## Results for films with (101) faces: work function and density of states near the Fermi level

For 7 films with (101) faces, the work function and density of states near the Fermi level were calculated in VASP with r2SCAN+rVV10, and the table collects the results. The geometries used here came from an earlier relaxation with PBEsol.

| crystal | crystal structure | film | work function (eV) | DOS within 0.2 eV of the Fermi level (states/eV per atom) |
|---|---|---|---|---|
| NiRu(101) | P4/mmm | 10.5 Å | 5.2 | 1.310 |
| TlNi2Se2(101) | I4/mmm | 11.0 Å | 5.0 | 0.805 |
| LaRu2P2(101) | I4/mmm | 11.3 Å | 4.7 | 0.671 |
| SrNi2Ge2(101) | I4/mmm | 11.5 Å | 4.5 | 0.628 |
| TlNi2SeS(101) | – | 7 Å, Se at the surface | 4.5 | 0.921 |
| CoSn2(101) | I4/mcm | 8.2 Å | 4.4 | 0.637 |
| Fe2B(101) | I4/mcm | 4.8 Å | 4.4 | 0.443 |

As a tendency, crystals with a higher density of states near the Fermi level also showed a larger work function. One exception was TlNi2SeS(101): its density of states near the Fermi level was higher than that of LaRu2P2(101) (0.921 states/eV per atom against 0.671 states/eV per atom), yet its work function was smaller (4.5 eV against 4.7 eV).